Comparing defect formation energy and gap between filled and empty levels across oxygen vacancies

Below, the table shows the defect formation energy and gap between filled and empty levels of 6 oxygen vacancies, as we calculate them with PBE+D3(BJ) in GPAW 26.7.0.

| crystal | crystal structure | defect | defect formation energy (eV) | gap between filled and empty levels (eV) |
|---|---|---|---|---|
| WMoO4 | P-6m2 | O vacancy (next to 3 W), cell of 23 atoms | 4.68 | 0.16 |
| ZnSn3O4 | Pmm2 | O vacancy (next to 4 Sn), cell of 31 atoms | 4.02 | 0.31 |
| NaBH8O7 | P-1 | O vacancy (site 5 of 7), cell of 33 atoms | 3.59 | 4.01 |
| Ge2CO2 | I-4m2 | O vacancy, −0.5% biaxial strain in the (001) plane, cell of 24 atoms | 3.44 | 1.28 |
| Sb2Te2O | C2/m | O vacancy, cell of 29 atoms | 3.16 | 0.00 |
| HgO | P3_221 | O vacancy, −0.75% biaxial strain in the (0001) plane, cell of 23 atoms | 0.47 | 1.45 |

Sorting the crystals by gap between filled and empty levels does not bring the defect formation energy into any clear order. The defect energies assume neutral defects and atoms exchanged with the pure elements.